This page gathers work function and density of states near the Fermi level for 11 films that contain cobalt. None of these numbers are measured. They come from PW91 calculations run in GPAW. The geometries come from an earlier relaxation with PBEsol.

```
crystal       crystal structure                     film  work function (eV)  DOS within 0.2 eV of the Fermi level (states/eV per atom)
CoIrRu(0001)                  –  13 Å, Co at the surface               4.857                                                       1.27
CoReP(010)                 Pnma                    5.6 Å               5.128                                                       1.07
CoCu(11-20)             WC type                    7.4 Å               4.464                                                       1.05
Co2CuAg(010)                 Cm                    7.7 Å               4.285                                                       0.96
FeCoB2(010)              Pmc2_1                    3.9 Å               4.540                                                       0.91
FeCo(010)                  Cmmm                    6.0 Å               3.948                                                       0.90
FeCoB(110)                 Fmmm                    7.1 Å               4.506                                                       0.74
Al2CoNi(100)               P2_1                   13.7 Å               4.569                                                       0.64
Al2CoCu(110)             P4/mmm                    8.0 Å               4.661                                                       0.51
CoPdSi2(100)               P2_1                   13.8 Å               4.681                                                       0.48
CoSi2(111)             fluorite                   15.3 Å               5.098                                                       0.47
```

In this table there is no clear relation between density of states near the Fermi level and work function.